**Overview of maximum zone-centre phonon frequency without LO shift and formation energy for crystals that contain gallium**

The table below gives the maximum zone-centre phonon frequency without LO shift and formation energy of 8 crystals that contain gallium, all calculated with PBE+D3(BJ) in the unnamed code.

| crystal | max. phonon at Γ, no LO shift (cm⁻¹) | formation energy (eV/atom) |
|---|---|---|
| Ga8Se5S3 (P3m1) | 335.1 | -0.617 |
| GaIn3Se3S (Pm) | 293.0 | -0.519 |
| GaTlSeS (P-6m2) | 305.4 | -0.353 |
| Ga2In2Se3S (P3m1) | 290.6 | -0.516 |
| Ga2In2TeSe3 (P3m1) | 256.8 | -0.436 |
| Ga3InTe4 (P3m1) | 276.8 | -0.286 |
| GaSe (P6_3mc) | 303.0 | -0.560 |
| GaInS2 (P6_3mc) | 321.7 | -0.634 |

Ga8Se5S3 has the highest maximum zone-centre phonon frequency without LO shift in the table, at 335.1 cm⁻¹, and Ga2In2TeSe3 the lowest, at 256.8 cm⁻¹. If you compare two crystals, the one with the higher maximum zone-centre phonon frequency without LO shift usually has the lower formation energy. There are exceptions, such as GaTlSeS compared with GaIn3Se3S. The maximum zone-centre phonon frequency without LO shift is higher for GaTlSeS, at 305.4 cm⁻¹ rather than 293.0 cm⁻¹, and yet the formation energy is higher, at -0.353 eV/atom rather than -0.519 eV/atom. Although GaTlSeS and GaSe share nearly the same maximum zone-centre phonon frequency without LO shift, 305.4 cm⁻¹ against 303.0 cm⁻¹, the formation energy of GaTlSeS is -0.353 eV/atom and that of GaSe is -0.560 eV/atom, a clear difference. The 5 crystals that contain sulfur have a mean maximum zone-centre phonon frequency without LO shift of 309.2 cm⁻¹, compared with 278.9 cm⁻¹ for the rest.